### Overview of the calculated density of states near the Fermi level and formation energy of crystals of four elements

Calculations with r2SCAN, carried out in the unnamed code, provided the density of states near the Fermi level and formation energy of the 17 crystals of four elements given in the table.

```
crystal      structure  DOS within 0.2 eV of the Fermi level (states/eV per atom)  formation energy (eV/atom)
TaV2MoGe2         P4mm                                                      0.690                       −0.29
NbVCN             Pmm2                                                      0.682                       −0.74
AgPtW3Mo3         Pmmm                                                      0.622                        0.25
Pd2Pt2SiGe       P-6m2                                                      0.546                       −0.31
SrPdS2O           Cmcm                                                      0.414                       −1.15
Ni2Cu3AgSn2         Pm                                                      0.410                        0.04
Zr2Ta2VN5        P-6m2                                                      0.398                       −1.33
ZrHfTiN3          Imm2                                                      0.387                       −1.89
ZrHf2TiN4        I-4m2                                                      0.347                       −1.89
MnCu3Se2S2        Cmm2                                                      0.330                       −0.43
Li2Ga4PtRh        R-3m                                                      0.318                       −0.61
TaSi2Ge2C         P3m1                                                      0.314                        0.28
HfMoSi2C4         P3m1                                                      0.282                       −0.02
HgGeTeS         P4/mmm                                                      0.245                        0.02
MgCd2NiO4         P3m1                                                      0.219                       −1.45
AlBPN             Pmm2                                                      0.162                       −0.39
SnGeSiC            R3m                                                      0.023                        0.34
```

The mean formation energy amounts to −1.70 eV/atom for the 3 crystals that contain zirconium and to −0.32 eV/atom for all other crystals in the table. No clear relation between the formation energy and the density of states near the Fermi level is apparent in this table.